## Computed mean nearest-neighbour distance and surface energy for films that contain nitrogen

This table lists 6 films that contain nitrogen with their mean nearest-neighbour distance and surface energy. All values were calculated with PBE in CP2K.

<table>
<tr><th>crystal</th><th>crystal structure</th><th>film</th><th>mean nearest-neighbour distance (Å)</th><th>surface energy (J/m²)</th></tr>
<tr><td>GaN(10-10)</td><td>wurtzite</td><td>8.4 Å</td><td>1.900</td><td>1.5</td></tr>
<tr><td>GaInN2(010)</td><td>Pmc2_1</td><td>5.9 Å</td><td>1.984</td><td>1.3</td></tr>
<tr><td>Mo2N(10-11)</td><td>R-3m</td><td>4.9 Å</td><td>2.067</td><td>2.1</td></tr>
<tr><td>YSc2N3(10-10)</td><td>P-3m1</td><td>8.5 Å</td><td>2.108</td><td>2.9</td></tr>
<tr><td>HfTiN(010)</td><td>Cmmm</td><td>11.2 Å</td><td>2.135</td><td>2.6</td></tr>
<tr><td>YInN2(110)</td><td>P4/mmm</td><td>9.5 Å</td><td>2.346</td><td>0.8</td></tr>
</table>

Knowing the surface energy of a crystal here says little about its mean nearest-neighbour distance. At the top end of the mean nearest-neighbour distance range stands YInN2(110) with 2.346 Å. The bottom end is GaN(10-10) with 1.900 Å.